**Formation energy, lattice parameter c and effective electron mass of crystals of space group R-3**

Calculations with revTPSS, run in VASP, supplied the formation energy, lattice parameter c and effective electron mass of the 8 crystals of space group R-3 collected in the table below. The mean atomic mass does not come from the calculations at all but simply from the composition in the formula.

```
crystal    formation energy (eV/atom)    c (Å)  mean atomic mass (u)  electron mass (mₑ)
Li2TaVO6                        -2.39  13.5653                  34.2                0.63
YScB2S6                         -1.16  19.3387                  34.8                0.94
Li2TaAsO6                       -2.07  13.3338                  36.6                0.67
ScInB2S6                        -0.76  18.6771                  37.4                0.78
Li2TaNbO6                       -2.52  13.8554                  38.4                0.63
LaScB2S6                        -1.17  20.2187                  39.8                1.04
Li2TaSbO6                       -2.19  13.7078                  41.3                0.64
LiBiO3                          -1.24  14.5302                  52.8                0.34
```

The largest lattice parameter c in the table belongs to LaScB2S6, at 20.2187 Å, while Li2TaAsO6 sits at the other end with 13.3338 Å. There is a general trend linking the two properties. Crystals whose lattice parameter c is larger mostly have a formation energy that is higher too.

The trend does not always hold. Li2TaNbO6 has a larger lattice parameter c than Li2TaAsO6 (13.8554 Å against 13.3338 Å), yet its formation energy is lower: -2.52 eV/atom compared with -2.07 eV/atom. Taken as a group, the 3 crystals that contain sulfur reach an average lattice parameter c of 19.4115 Å, whereas the rest average 13.7985 Å.